The table lists the density of states near the Fermi level, change in volume per atom and distance to the site's neighbours of 8 point defects in crystals that contain germanium, calculated with PBEsol in Quantum ESPRESSO.

\begin{tabular}{lrrrrr}
\hline
crystal & crystal structure & defect & DOS within 0.4 eV of the Fermi level (states/eV per atom) & change in volume (\%) & mean distance to neighbours (Å) \\
\hline
Ni4Pt3SiGe3 & P3m1 & 16.7\% Sb & 0.452 & 3.3 & 2.60 \\
CdGeN2 & P3m1 & 12.5\% C & 0.197 & 0.4 & 1.84 \\
Ti4Si3Ge & Fmmm & 8.33\% Al & 0.607 & 0.3 & 2.76 \\
CaNiGeH & P4/nmm & 25\% Ga & 0.378 & -0.1 & 2.35 \\
Pd6SiGe2 & P-6 & Al-doped, cell of 27 atoms & 0.265 & -0.1 & 2.52 \\
TiRuGe & P4/nmm & Si-doped, cell of 24 atoms & 0.568 & -0.5 & 2.64 \\
Ti5Ge3 & P6\_3/mcm & 10\% V & 0.716 & -1.6 & 2.60 \\
GeSn & zinc blende & 25\% Al & 0.300 & -4.8 & 2.50 \\
\hline
\end{tabular}

No crystal here exceeds Ti4Si3Ge with 8.33% Al in distance to the site's neighbours, and none falls below CdGeN2 with 12.5% C. A higher density of states near the Fermi level is, for the most part, accompanied by a larger distance to the site's neighbours.

CaNiGeH with 25% Ga and Al-doped Pd6SiGe2 depart from this pattern. The density of states near the Fermi level is higher for CaNiGeH with 25% Ga (0.378 states/eV per atom) than for Al-doped Pd6SiGe2 (0.265 states/eV per atom), yet the distance to the site's neighbours of CaNiGeH with 25% Ga, at 2.35 Å, is smaller than the 2.52 Å found for Al-doped Pd6SiGe2. A mean distance to the site's neighbours of 2.67 Å is found for the 3 crystals that contain titanium, compared with 2.36 Å for the rest.